I ran HSE06 calculations in VASP for 10 crystals that contain indium. The table gives their band gaps. The geometries come from an earlier relaxation with r2SCAN. That is not the method behind the values here. Unlike the other columns, the mean atomic mass is fixed by the formula.

| crystal | mean atomic mass (u) | band gap (eV) |
|---|---|---|
| In3Tl5Te4 (P3m1) | 156.4 | 0.00 |
| ScInTe2 (R-3m) | 103.7 | 0.00 |
| GaInAs2 (P4/mmm) | 83.6 | 0.00 |
| AlIn5As4N2 (Pmm2) | 77.4 | 0.00 |
| Al3InAs4 (P-43m) | 61.9 | 2.17 |
| Al2In3AsP4 (R3m) | 59.7 | 2.02 |
| YSc2In2N5 (R3m) | 47.8 | 2.26 |
| ScInN2 (Cmmm) | 46.9 | 2.09 |
| ScInN2 (Cm) | 46.9 | 2.62 |
| ScInN2 (R-3m) | 46.9 | 3.06 |

For the 5 crystals that contain scandium, I get a mean band gap of 2.01 eV. The remaining ones give 0.84 eV. Crystals with a higher mean atomic mass mostly have a smaller band gap. It is a tendency, not a strict rule. Against this, YSc2In2N5 has a higher mean atomic mass than ScInN2 (Cmmm) (47.8 u against 46.9 u). Its band gap, 2.26 eV, is larger than that of ScInN2 (Cmmm), 2.09 eV.